## Crystals that contain oxygen: elastic constant C11, elastic constant C44 and shear modulus

Listed below are 8 crystals that contain oxygen together with their elastic constant C11, elastic constant C44 and shear modulus. The values come from SevenNet-0+D3(BJ) calculations performed in SevenNet 0.13.0.

```
crystal             C11 (GPa)  C44 (GPa)  shear modulus (GPa)
Hg3PBrO4 (P2_13)         40.4        8.5                  5.7
SnSiO4 (R-3m)           133.8       16.4                 25.1
SnSiO4 (F-43m)          120.0       36.1                 23.3
LaYAlGaO6 (R3)          303.8       44.5                 66.7
KLaZr2O6 (P4/mmm)       292.6       62.2                 78.7
Ba3ZrPb2O9 (P-3m1)      202.2       73.4                 67.0
Ba3ZrHf2O9 (P-3m1)      291.8      104.7                 97.8
YScAl2O6 (P-3m1)        264.4      129.4                 86.7
```

The elastic constant C11 is highest for LaYAlGaO6 and lowest for Hg3PBrO4, with values of 303.8 GPa and 40.4 GPa respectively. There is a general tendency for the shear modulus to increase along with the elastic constant C11, with some departures from it. A case that does not fit is the comparison of LaYAlGaO6 (elastic constant C11 303.8 GPa, shear modulus 66.7 GPa) with YScAl2O6 (elastic constant C11 264.4 GPa, shear modulus 86.7 GPa), where the higher elastic constant C11 is accompanied by a lower shear modulus. Splitting the table by whether the crystals contain zirconium gives mean elastic constants C11 of 262.2 GPa for those 3 and 172.5 GPa for the rest.